## Calculated density and mean nearest-neighbour distance for crystals of three elements

For 8 crystals of three elements I calculated the density and mean nearest-neighbour distance with PET-OMat-S, using UPET 0.3.1. The results are in the table below. Mean atomic masses are not from the calculations but from the formulas.

<table>
<tr><th>crystal</th><th>density (g/cm³)</th><th>mean atomic mass (u)</th><th>mean nearest-neighbour distance (Å)</th></tr>
<tr><td>Zr2GaBi (Amm2)</td><td>8.539</td><td>115</td><td>2.80</td></tr>
<tr><td>Cd4Te3Se (R3m)</td><td>5.454</td><td>114</td><td>2.80</td></tr>
<tr><td>ZnPtP2 (R3m)</td><td>6.783</td><td>81</td><td>2.32</td></tr>
<tr><td>CaAgAs (P-62m)</td><td>5.645</td><td>74</td><td>2.86</td></tr>
<tr><td>CoPdSi (Amm2)</td><td>8.198</td><td>64</td><td>2.33</td></tr>
<tr><td>ScHfN2 (P4/mmm)</td><td>9.052</td><td>63</td><td>2.25</td></tr>
<tr><td>CaCoO3 (cubic perovskite)</td><td>4.528</td><td>29</td><td>2.05</td></tr>
<tr><td>SiGeO4 (P1)</td><td>2.824</td><td>27</td><td>1.66</td></tr>
</table>

As a rule, the higher the mean atomic mass, the larger the mean nearest-neighbour distance, although the trend is not strict. Zr2GaBi does not fit the trend. Compared with CaAgAs, its mean atomic mass is higher (115 u against 74 u), while its mean nearest-neighbour distance is smaller (2.80 Å against 2.86 Å).